In this round I calculated maximum atomic spin moments for 8 crystals of space group Cmmm using VASP with r2SCAN, and I list the values here. All structures were relaxed beforehand with PBEsol, and I kept them fixed for the calculations reported here. I list the mean atomic mass for reference. It comes from the chemical formula, not from the calculations.

| crystal | max. spin moment of an atom (μB) | mean atomic mass (u) |
|---|---|---|
| MnFePdPt | 3.892 | 103.07 |
| VTeO | 1.855 | 64.85 |
| LaCoNi4 | 1.781 | 72.10 |
| RuPbO4 | 1.534 | 62.04 |
| HfVO4 | 1.018 | 48.90 |
| HfTi2VO8 | 0.963 | 37.76 |
| HfTi2TaO8 | 0.439 | 48.60 |
| HfTi2NbO8 | 0.333 | 41.26 |

I find the largest maximum atomic spin moment for MnFePdPt, at 3.892 μB, and the smallest maximum atomic spin moment for HfTi2NbO8, at 0.333 μB. On the whole, a higher mean atomic mass is mostly found in the crystals whose maximum atomic spin moment is larger. The trend does not hold for VTeO and LaCoNi4. Although the maximum atomic spin moment of VTeO is larger (1.855 μB compared with 1.781 μB), its mean atomic mass of 64.85 u is lower than the 72.10 u of LaCoNi4. Down the group, the maximum atomic spin moment goes up and down rather than in one direction: HfTi2VO8 0.963 μB, HfTi2NbO8 0.333 μB, HfTi2TaO8 0.439 μB. I split the table: the mean maximum atomic spin moment is 0.688 μB for the 4 crystals that contain hafnium and 2.265 μB for the remaining ones.